# Crystals of three elements: minimum direct gaps

We used GPAW 26.7.0 with HSE06@PBE to calculate the minimum direct gaps of 9 crystals of three elements. The table shows the values. Structural relaxation had been done with PBE before these calculations. Unlike the other columns, the mean atomic mass comes from the formula, not from the calculations.

\begin{tabular}{lrrr}
\hline
crystal & structure & mean atomic mass (u) & minimum direct gap (eV) \\
\hline
CsBaI3 & cubic perovskite & 130 & 4.6 \\
Ba3WO6 & Fm-3m & 69 & 4.4 \\
AgAsS2 & R-3m & 62 & 1.7 \\
LiInS2 & Pna2\_1 & 46 & 3.1 \\
K2SnCl6 & P4/mnc & 46 & 4.0 \\
Nb3O7F & Cmmm & 37 & 4.2 \\
LiGaS2 & I-42d & 35 & 3.8 \\
YAl3N4 & Pm & 28 & 4.1 \\
Si3SnO8 & Fmm2 & 28 & 5.3 \\
\hline
\end{tabular}

The largest minimum direct gap in the table is that of Si3SnO8, 5.3 eV. The smallest is that of AgAsS2, 1.7 eV. In this set, the mean atomic mass does not follow the minimum direct gap in any clear way. Averaged over the 3 crystals that contain sulfur, the minimum direct gap is 2.9 eV. The other crystals average 4.4 eV.